### A table of lattice parameter a and density for crystals of space group I4/m that contain nitrogen

For this part of the report we calculated the lattice parameter a and density of 14 crystals of space group I4/m that contain nitrogen using MACE-MPA-0 in MACE, and the results are collected in the table. Unlike the other columns, the mean atomic mass is taken from the formula and not from the calculations.

| crystal | mean atomic mass (u) | a (Å) | density (g/cm³) |
|---|---|---|---|
| Sc5PN4 | 31.18 | 7.3712 | 4.02 |
| Zr5CN4 | 52.42 | 7.3203 | 7.04 |
| YSc4N5 | 33.88 | 7.2830 | 4.59 |
| Zr4HfN5 | 61.34 | 7.2652 | 8.40 |
| Hf5CN4 | 96.05 | 7.1953 | 13.57 |
| Sc4InN5 | 36.47 | 7.1719 | 5.18 |
| ScHf4N5 | 82.90 | 7.1527 | 11.90 |
| ZrW4N5 | 89.66 | 7.1120 | 13.55 |
| Sc4GaN5 | 31.96 | 7.0418 | 4.77 |
| Sc4AlN5 | 27.68 | 6.9921 | 4.22 |
| VW4N5 | 85.63 | 6.8755 | 14.13 |
| ZrTi4N5 | 35.27 | 6.8491 | 5.75 |
| HfTi4N5 | 44.00 | 6.8304 | 7.26 |
| Ti5CN4 | 30.74 | 6.7231 | 5.32 |

Sc5PN4 comes out with the largest lattice parameter a in the table, 7.3712 Å, while Ti5CN4 has the smallest, 6.7231 Å. In this table we could not see any clear relation between the lattice parameter a and the density. On average, the lattice parameter a is 6.8009 Å for the 3 crystals that contain titanium and 7.1619 Å for the rest. The lattice parameter a is almost the same for Sc4InN5 (7.1719 Å) and ScHf4N5 (7.1527 Å), while the density differs clearly: 5.18 g/cm³ against 11.90 g/cm³. In Ti5CN4 6.7231 Å, Zr5CN4 7.3203 Å, Hf5CN4 7.1953 Å, only one element is replaced, each time by the one below it in the same group, yet the lattice parameter a shows no steady trend.